Table: density, formation energy and mean nearest-neighbour distance for crystals that contain scandium

This page gives calculated density, formation energy and mean nearest-neighbour distance for 8 crystals that contain scandium. The calculations were done in UPET at the PET-MAD-S 1.6 level. Unlike the other columns, the mean atomic mass needs no calculation beyond the formula.

```json
[
  {"crystal": "ScHf5", "structure": "P-62m", "density (g/cm³)": 11.42, "formation energy (eV/atom)": -0.014, "mean nearest-neighbour distance (Å)": 3.1399, "mean atomic mass (u)": 156.23},
  {"crystal": "Sc2AlGaP4", "structure": "P4/mmm", "density (g/cm³)": 3.55, "formation energy (eV/atom)": -0.851, "mean nearest-neighbour distance (Å)": 2.5975, "mean atomic mass (u)": 38.81},
  {"crystal": "Y2ScInN4", "structure": "Cm", "density (g/cm³)": 6.10, "formation energy (eV/atom)": -1.522, "mean nearest-neighbour distance (Å)": 2.3177, "mean atomic mass (u)": 49.20},
  {"crystal": "ScInN2", "structure": "C2/c", "density (g/cm³)": 6.53, "formation energy (eV/atom)": -1.063, "mean nearest-neighbour distance (Å)": 2.2525, "mean atomic mass (u)": 46.95},
  {"crystal": "ScAlIn4As2N4", "structure": "P3m1", "density (g/cm³)": 5.66, "formation energy (eV/atom)": -0.342, "mean nearest-neighbour distance (Å)": 2.2183, "mean atomic mass (u)": 61.42},
  {"crystal": "Sc5PN4", "structure": "I4/m", "density (g/cm³)": 4.06, "formation energy (eV/atom)": -1.926, "mean nearest-neighbour distance (Å)": 2.2003, "mean atomic mass (u)": 31.18},
  {"crystal": "ScAlN2", "structure": "C2/m", "density (g/cm³)": 4.22, "formation energy (eV/atom)": -1.751, "mean nearest-neighbour distance (Å)": 2.0882, "mean atomic mass (u)": 24.99},
  {"crystal": "Sc2Al2GaInN6", "structure": "Amm2", "density (g/cm³)": 5.54, "formation energy (eV/atom)": -1.133, "mean nearest-neighbour distance (Å)": 2.0502, "mean atomic mass (u)": 34.37}
]
```

The mean nearest-neighbour distance ranges from 2.0502 Å for Sc2Al2GaInN6 up to 3.1399 Å for ScHf5. On the whole, the mean nearest-neighbour distance and the mean atomic mass go up together: a larger mean nearest-neighbour distance tends to come with a higher mean atomic mass. Sc2AlGaP4 and ScAlIn4As2N4 do not follow this. The mean nearest-neighbour distance of Sc2AlGaP4 is larger (2.5975 Å versus 2.2183 Å), but its mean atomic mass of 38.81 u is lower than the 61.42 u of ScAlIn4As2N4. Whether all of these crystals can be made is not something these calculations show, and a few of them exist only on paper.